Project table of crystals of space group Fm-3m with refractive index at 589 nm and formation energy

Below are calculated refractive index at 589 nm and formation energy for 14 crystals of space group Fm-3m. The method throughout is PBEsol, and the code is VASP. We list the mean atomic mass for reference only, since it comes from the formula and not from the calculations.

```
crystal    refractive index at 589 nm  formation energy (eV/atom)  mean atomic mass (u)
TiSnBr6                           4.3                      −1.046                  80.8
LaTaSn2O6                         3.3                      −2.127                  65.3
ScTaSn2O6                         3.2                      −2.336                  55.9
TaInSn2O6                         3.2                      −1.792                  62.9
TaAlSn2O6                         3.2                      −2.233                  54.1
TiSnCl6                           3.0                      −1.299                  47.4
Ba2TaAsO6                         2.8                      −2.605                  62.7
Ba2HfTiO6                         2.6                      −3.352                  59.7
CoNi7                             2.4                       0.007                  58.7
TiTaSn2O6                         2.3                      −2.213                  56.2
Sr2TaAlO6                         2.3                      −3.202                  47.9
Ba2NbSnO6                         2.1                      −2.614                  58.2
TiSnF6                            1.8                      −2.991                  35.1
TiSnH6                            1.7                       0.364                  21.6
```

If you sort by refractive index at 589 nm, you will see the mean atomic mass climb along with it for most of the crystals, though not for every one. For TiSnCl6 and Ba2NbSnO6 the rule breaks down. The refractive index at 589 nm is 3.0 for TiSnCl6 and 2.1 for Ba2NbSnO6, while the mean atomic mass is 47.4 u for TiSnCl6 and 58.2 u for Ba2NbSnO6, so the mean atomic mass of TiSnCl6 is lower.

Look at TiSnF6 1.8, TiSnCl6 3.0, TiSnBr6 4.3. One element is swapped for the next one down its group each time, and the refractive index at 589 nm increases at every step. The highest refractive index at 589 nm belongs to TiSnBr6, with 4.3, and the lowest refractive index at 589 nm to TiSnH6, with 1.7.

Calculations of this kind do not tell us whether all of these crystals can be made, and some of them exist only on paper.